## A table of distance to the site's neighbours and change in volume per atom for point defects in crystals that contain aluminium

I ran r2SCAN calculations in the unnamed plane-wave code for 12 point defects in crystals that contain aluminium, and the table below gives the distance to the site's neighbours and change in volume per atom that came out of them.

| crystal | crystal structure | defect | mean distance to neighbours (Å) | change in volume (%) |
|---|---|---|---|---|
| TiAl | P4/mmm | Cd-doped, cell of 32 atoms | 2.889 | 0.86 |
| Al3Ga2Sb5 | C2 | Cd-doped, cell of 30 atoms | 2.777 | 1.01 |
| Al5GaAs3N3 | P3m1 | 5% Hg | 2.445 | 1.44 |
| Al7As5P2 | R3m | Sn-doped, cell of 42 atoms | 2.611 | 1.40 |
| AlGa3Sb2P2 | Cm | Se-doped, cell of 32 atoms | 2.588 | -0.88 |
| Al2Ga2SnO8 | C2/m | 4.17% Cl | 2.424 | 4.80 |
| AlGa7N8 | P3m1 | 4.17% C | 1.956 | 0.48 |
| TiTaAl2 | P4/mmm | Zn-doped, cell of 32 atoms | 2.839 | -0.26 |
| Al7Si | P4/mmm | Cd-doped, cell of 64 atoms | 2.869 | 0.89 |
| Ti3AlC2 | P6_3/mmc | V-doped, cell of 48 atoms | 1.999 | -0.68 |
| Al6Cu3IrRu4 | Amm2 | 8.33% Sn | 2.582 | 2.26 |
| Al2Ru | Fddd | Ir-doped, cell of 48 atoms | 2.658 | 0.19 |

The change in volume per atom ranges from -0.88 % for Se-doped AlGa3Sb2P2 up to 4.80 % for Al2Ga2SnO8 with 4.17% Cl. I looked for a link between the change in volume per atom and the distance to the site's neighbours, but within this table there is none that stands out. Averaged over the 3 crystals that contain titanium, the change in volume per atom is -0.03 %, compared with 1.29 % for the rest.